Calculated density of states near the Fermi level and degree of spin polarisation near the Fermi level of crystals that contain tellurium

For 9 crystals that contain tellurium we have calculated the density of states near the Fermi level and degree of spin polarisation near the Fermi level with LDA (VWN), using FLEUR, and the results are collected in the following table. The crystal structures had been relaxed beforehand with another method, rev-vdW-DF2.

| crystal | DOS within 0.2 eV of the Fermi level (states/eV per atom) | degree of spin polarisation (%) |
|---|---|---|
| TaCrTe4 (P2/m) | 0.453 | 2 |
| Mn2Ge2TeSe3 (Pm) | 0.321 | 12 |
| TaCrTe4 (P-6m2) | 0.857 | 28 |
| Cr2TeSe (P4mm) | 1.006 | 28 |
| CrTe2 (P-3m1) | 0.531 | 53 |
| Mo2GePbTe6 (R3) | 0.587 | 56 |
| VCrTe4 (P2/m) | 0.781 | 68 |
| MnTeS (P-6m2) | 0.653 | 71 |
| VGe2SbTe5 (P3m1) | 0.451 | 91 |

Of all the crystals in the table, VGe2SbTe5 has the highest degree of spin polarisation near the Fermi level, 91 %, and TaCrTe4 (P2/m) the lowest, 2 %. Between the density of states near the Fermi level and the degree of spin polarisation near the Fermi level no clear relation can be seen in this table.